Calculated defect formation energy and maximum gap near the Fermi level of lithium interstitials

We calculated the defect formation energy and maximum gap near the Fermi level of 20 lithium interstitials with PBEsol in Quantum ESPRESSO, and the table summarizes the results.

| crystal | crystal structure | defect | defect formation energy (eV) | max. gap near the Fermi level (eV) |
|---|---|---|---|---|
| LiZnPS4 | I-4 | Li interstitial, cell of 36 atoms | -0.32 | 2.397 |
| YHSe | P-6m2 | Li interstitial, cell of 25 atoms | 0.90 | 1.387 |
| LaIO | P4/nmm | Li interstitial, cell of 25 atoms | 0.85 | 3.399 |
| Si5GeN8 | Pm | Li interstitial, cell of 29 atoms | 1.73 | 3.885 |
| Si3GeO8 | C2 | Li interstitial, cell of 25 atoms | -0.07 | 4.000 |
| Ge3Sn3N8 | R-3m | Li interstitial, cell of 29 atoms | 0.84 | 0.468 |
| Na6ICl5 | Cmmm | Li interstitial, cell of 25 atoms | 1.69 | 4.301 |
| SiGeSnN4 | Cc | Li interstitial, cell of 29 atoms | 1.71 | 1.494 |
| Sc3In2N5 | C2/m | Li interstitial, cell of 31 atoms | 2.28 | 1.176 |
| ZrHfSi2O8 | I-4m2 | Li interstitial, cell of 37 atoms | 1.42 | 4.787 |
| ZrO2 | P2_1/c | Li interstitial, cell of 25 atoms | 0.78 | 3.509 |
| TiSnPb2O6 | P4mm | Li interstitial, cell of 31 atoms | 0.04 | 2.056 |
| GaCuO2 | P6_3/mmc | Li interstitial, cell of 33 atoms | 0.74 | 0.723 |
| AlN | wurtzite | Li interstitial, cell of 37 atoms | 3.84 | 4.041 |
| Al3InO6 | R3 | Li interstitial, cell of 41 atoms | 1.03 | 3.451 |
| YSc3InN5 | Cm | Li interstitial, cell of 31 atoms | 1.99 | 0.679 |
| LaYNb2O8 | C2 | Li interstitial, cell of 25 atoms | 0.56 | 3.422 |
| Si | diamond | Li interstitial, cell of 33 atoms | 0.12 | 0.456 |
| AgP2 | P2_1/c | Li interstitial, cell of 25 atoms | 0.42 | 0.567 |
| CO2 | P4_12_12 | Li interstitial, cell of 25 atoms | 1.20 | 3.063 |

Sorting the table by maximum gap near the Fermi level does not bring the defect formation energy into any recognizable order. Compare the Li interstitial in Si3GeO8 and the Li interstitial in AlN. Their maximum gaps near the Fermi level are almost equal, 4.000 eV and 4.041 eV, while the defect formation energy is -0.07 eV for the Li interstitial in Si3GeO8 and 3.84 eV for the Li interstitial in AlN. Looking at the defect formation energy column, the largest value is 3.84 eV for the Li interstitial in AlN and the smallest is -0.32 eV for the Li interstitial in LiZnPS4. The 6 crystals that contain nitrogen have a mean defect formation energy of 2.06 eV, compared with 0.67 eV for the others.

We treat only neutral defects, and the defect energies assume that atoms are exchanged with the pure elements.